The table lists electron affinity, band gap and ionisation energy for 12 films that contain fluorine, all calculated with HSE06 in VASP. All structures come from an earlier relaxation with PBEsol, a different method.

| crystal | crystal structure | film | electron affinity (eV) | band gap (eV) | ionisation energy (eV) |
|---|---|---|---|---|---|
| Cs2IF(100) | P4/mbm | 17.4 Å | 0.771 | 3.2 | 3.93 |
| KF(001) | rock salt | 10.6 Å | 0.828 | 6.7 | 7.55 |
| Sr2Ca2H7F(010) | – | 14 Å, F at the surface | 0.971 | 3.5 | 4.43 |
| CaF2(111) | fluorite | 15.7 Å | 1.075 | 8.6 | 9.67 |
| KLuF4(11-20) | R-3m | 5.9 Å | 1.650 | 8.3 | 9.95 |
| PbF2(001) | – | 8 Å, Pb at the surface | 1.669 | 5.7 | 7.36 |
| SnF2(101) | P4_12_12 | 8.6 Å | 2.079 | 4.4 | 6.47 |
| Sc3C2F(11-20) | P-3m1 | 6.6 Å | 2.115 | 1.4 | 3.56 |
| CsRbSnF6(11-20) | P3m1 | 12.4 Å | 2.360 | 7.4 | 9.71 |
| Mg3ClF5(110) | – | 10 Å, Cl at the surface | 3.159 | 4.2 | 7.37 |
| K2AgF3(110) | – | 11 Å, Ag at the surface | 3.698 | 3.9 | 7.57 |
| Ge4F(0001) | – | 13 Å, H-capped, F at the surface | 6.621 | 0.8 | 7.46 |

CaF2(111) shows the largest band gap here (8.6 eV), Ge4F(0001) the smallest (0.8 eV). On the whole, the crystals with a larger band gap are also those with a higher ionisation energy, with some exceptions. Against the trend, the ionisation energy of Sr2Ca2H7F(010) (4.43 eV) is lower than that of Ge4F(0001) (7.46 eV), even though the band gap of Sr2Ca2H7F(010) is larger, 3.5 eV against 0.8 eV.